I ran MACE-MPA-0 calculations in MACE on 15 crystals that contain iridium to get their elastic constant C44, Poisson's ratio, elastic constant C33 and volume per atom. The table gives the results.

```
crystal,C44 (GPa),Poisson's ratio,C33 (GPa),volume per atom (Å³)
ZnIrAs2 (R3m),7,0.4365,101.6,22.27
Au2PtIr (P-6m2),17,0.3995,250.0,16.41
ThCdIr (P-62m),42,0.3837,151.9,22.56
Ni2IrSi6 (I4/mmm),54,0.3800,224.3,14.16
NiCu2Ir (P3m1),58,0.3345,293.9,12.57
Mn6PtIr (P-6m2),66,0.1435,257.1,12.12
TiAlIr (I4mm),75,0.3110,244.2,15.14
NiCuIr (P3m1),78,0.3104,368.7,12.68
IrSnO4 (I4_1md),83,0.3289,351.8,11.94
TiTaIr2 (P4/mmm),87,0.3438,423.2,15.44
Ti5Ir3 (P4/mmm),90,0.3485,280.4,15.12
TiAlIr2 (P4/mmm),93,0.3380,322.3,14.50
Ir8Si7Ge (R3),99,0.3314,423.6,13.37
Ti2Co3Ir3 (R-3m),100,0.2859,429.4,13.35
Co2RhIr (R-3m),115,0.2668,407.5,12.98
```

- On the whole, the elastic constant C44 is higher where the elastic constant C33 is higher.
- NiCuIr does not fit this: its elastic constant C33 is higher than that of Ti5Ir3 (368.7 GPa against 280.4 GPa), yet its elastic constant C44 is lower (78 GPa against 90 GPa).
- Ti2Co3Ir3 has the highest elastic constant C33 in the table, 429.4 GPa, and ZnIrAs2 the lowest, 101.6 GPa.